# Progress table: formation energy, maximum atomic spin moment, lattice parameter c and density of states near the Fermi level of crystals of space group R-3

So far I have finished 6 crystals of space group R-3. The table shows their formation energy, maximum atomic spin moment, lattice parameter c and density of states near the Fermi level, all calculated with PBE+D3(BJ) in VASP 6.6.1.

```
crystal  formation energy (eV/atom)  max. spin moment of an atom (μB)  c (Å)  DOS within 0.2 eV of the Fermi level (states/eV per atom)
TiPS3                         -0.82                             0.502  18.31                                                       0.46
TiPTe3                        -0.25                             0.746  19.47                                                       0.55
TiPSe3                        -0.54                             0.762  18.72                                                       0.46
TiCl3                         -1.70                             0.834  17.52                                                       0.67
TiBr3                         -1.43                             0.853  18.55                                                       0.72
VCl3                          -1.33                             1.851  17.27                                                       0.94
```

The mean density of states near the Fermi level differs between the two groups, at 0.49 states/eV per atom for the 3 crystals that contain phosphorus and 0.78 states/eV per atom for all others. On the whole, a higher density of states near the Fermi level is mostly found in the crystals whose maximum atomic spin moment is larger. The trend does not hold for TiPSe3 and TiPTe3. Although the maximum atomic spin moment of TiPSe3 is larger (0.762 μB compared with 0.746 μB), its density of states near the Fermi level of 0.46 states/eV per atom is lower than the 0.55 states/eV per atom of TiPTe3.